This table collects calculated formation energy, density and volume per atom for 14 crystals that contain tungsten. The method throughout is LDA, and the program is VASP. The mean atomic mass is given from the formula of each crystal. No calculation of the structure enters it.

| crystal | structure | formation energy (eV/atom) | mean atomic mass (u) | density (g/cm³) | volume per atom (Å³) |
|---|---|---|---|---|---|
| TiWO5 | Amm2 | −2.790 | 44.5 | 5.830 | 12.68 |
| WMoO5 | Amm2 | −2.390 | 51.4 | 6.621 | 12.89 |
| V2WMoO8 | Cmmm | −2.563 | 42.5 | 7.027 | 10.04 |
| Sr2ZnWO6 | P2_1/c | −2.855 | 52.0 | 7.156 | 12.08 |
| TiWO4 | I-4m2 | −2.805 | 49.3 | 7.728 | 10.59 |
| Ti3WC4 | I4/mmm | −0.772 | 46.9 | 7.986 | 9.76 |
| WPI | P-6m2 | 0.118 | 113.9 | 9.803 | 19.29 |
| TaNbWP3 | P3m1 | −0.889 | 91.8 | 10.227 | 14.90 |
| TiWC | P3m1 | −0.516 | 81.2 | 11.134 | 12.12 |
| ZrHfNb2W2 | Pmma | −0.047 | 137.2 | 12.443 | 18.31 |
| CoCuW | P3_112 | 0.173 | 102.1 | 14.053 | 12.07 |
| TaCo3CuW | R3m | −0.064 | 100.9 | 14.108 | 11.87 |
| TiW2 | CdI2 type | −0.099 | 138.5 | 15.089 | 15.24 |
| TaWC2 | R-3m | −0.240 | 97.2 | 15.406 | 10.48 |

Among these crystals the formation energy is highest for CoCuW and lowest for Sr2ZnWO6, with values of 0.173 eV/atom and −2.855 eV/atom. As a rule, crystals with a higher formation energy also have a higher mean atomic mass, though the tendency is not strict. Compare V2WMoO8 with Sr2ZnWO6: the formation energy of V2WMoO8 is higher (−2.563 eV/atom against −2.855 eV/atom), while its mean atomic mass is lower (42.5 u against 52.0 u). This runs against the tendency. Of the crystals listed, 5 contain oxygen. Their mean formation energy is −2.681 eV/atom, while that of the others is −0.260 eV/atom.